For 13 crystals of space group Pm-3, we worked out the density of states near the Fermi level and formation energy. The method was PBE, and the program was CP2K. The table shows the values. The mean atomic mass is fixed by the formula. The calculations do not change it.

\begin{tabular}{lrrr}
\hline
crystal & DOS within 0.2 eV of the Fermi level (states/eV per atom) & mean atomic mass (u) & formation energy (eV/atom) \\
\hline
V6OsGe & 0.853 & 71 & -0.32 \\
V6RuGe & 0.900 & 60 & -0.29 \\
V6FeGe & 0.945 & 54 & -0.22 \\
V6GeSn & 1.418 & 62 & -0.15 \\
V6SnSb & 0.998 & 68 & -0.09 \\
PtIrMo6 & 1.279 & 120 & -0.08 \\
Nb6AlIn & 1.448 & 87 & -0.08 \\
Ta6GeSn & 1.133 & 160 & -0.02 \\
AlInMo6 & 0.492 & 90 & 0.00 \\
Nb6SnPb & 1.397 & 110 & 0.01 \\
AuIrMo6 & 1.065 & 121 & 0.04 \\
Ta6SnPb & 1.140 & 176 & 0.18 \\
Mo6SnPb & 0.592 & 113 & 0.30 \\
\hline
\end{tabular}

Of all the crystals, Nb6AlIn has the highest density of states near the Fermi level (1.448 states/eV per atom). AlInMo6 has the lowest density of states near the Fermi level (0.492 states/eV per atom). Looking at the density of states near the Fermi level and the mean atomic mass together, we find no clear relation between them. We split the table into two groups. The 4 crystals that contain molybdenum have a mean density of states near the Fermi level of 0.857 states/eV per atom. The others average 1.137 states/eV per atom.